## Maximum shift of a host atom and outward shift of the neighbours of point defects in crystals that contain germanium

I ran Tersoff calculations in LAMMPS for 11 point defects in crystals that contain germanium. The table gives their maximum shift of a host atom and outward shift of the neighbours.

```
crystal  crystal structure                                              defect  max. shift of a host atom (Å)  mean outward shift of neighbours (Å)
Si9Ge                  R3m          Si vacancy (site 1 of 9), cell of 29 atoms                            2.5                                -0.621
Si13Ge                  Cm  Ge-on-Si antisite (site 3 of 13), cell of 42 atoms                            0.0                                 0.035
Si3Ge                 P3m1          Si vacancy (site 7 of 9), cell of 35 atoms                            0.3                                 0.242
SiGe3                 R-3m                        Si vacancy, cell of 71 atoms                            0.2                                 0.176
SiGe7                 P3m1          Ge vacancy (site 3 of 7), cell of 71 atoms                            0.2                                 0.121
SiGe2                 P3m1   Si-on-Ge antisite (site 8 of 8), cell of 36 atoms                            0.0                                -0.035
Si3Ge2                 R3m          Ge vacancy (site 4 of 4), cell of 29 atoms                            2.6                                -0.661
Si5Ge3                  Pm          Ge vacancy (site 1 of 3), cell of 31 atoms                            0.2                                 0.143
Si7Ge                P-43m                 Si-on-Ge antisite, cell of 32 atoms                            0.0                                -0.035
SiGe5                 P3m1                 Ge-on-Si antisite, cell of 24 atoms                            0.0                                 0.030
SiGe                    Pm   Si-on-Ge antisite (site 8 of 8), cell of 32 atoms                            0.0                                -0.031
```

The Si vacancy in Si3Ge has the largest outward shift of the neighbours in the table, at 0.242 Å. The Ge vacancy in Si3Ge2 has the smallest, at -0.661 Å. There is no clear link between outward shift of the neighbours and maximum shift of a host atom among these crystals.